### Crystals of space group Imma that contain oxygen: calculated lattice parameter a, formation energy and maximum atomic spin moment

The table lists the lattice parameter a, formation energy and maximum atomic spin moment of 10 crystals of space group Imma that contain oxygen, calculated with PBE+U in VASP 6.6.1.

| crystal | a (Å) | formation energy (eV/atom) | max. spin moment of an atom (μB) |
|---|---|---|---|
| Gd2InSbO7 | 7.416 | −2.91 | 6.84 |
| MnAlTl2O4 | 6.332 | −1.69 | 4.58 |
| GaFeBiO4 | 6.405 | −1.70 | 3.75 |
| TiInFeO4 | 5.973 | −2.31 | 3.74 |
| VCrFeO4 | 6.113 | −2.22 | 3.72 |
| Cr2PtO4 | 6.246 | −1.54 | 3.71 |
| Li2CrCoO4 | 5.780 | −2.08 | 2.90 |
| MgCoPtO4 | 5.989 | −1.73 | 2.68 |
| VTlW2O8 | 7.374 | −2.11 | 1.86 |
| Na2VNiO4 | 6.172 | −1.98 | 1.76 |

With −1.54 eV/atom, Cr2PtO4 shows the highest formation energy of the crystals listed, whereas Gd2InSbO7 shows the lowest formation energy, −2.91 eV/atom. The maximum atomic spin moment shows no systematic dependence on the formation energy among these crystals.

Whether each of these crystals can actually be made is not shown by such calculations. Some are known only on paper.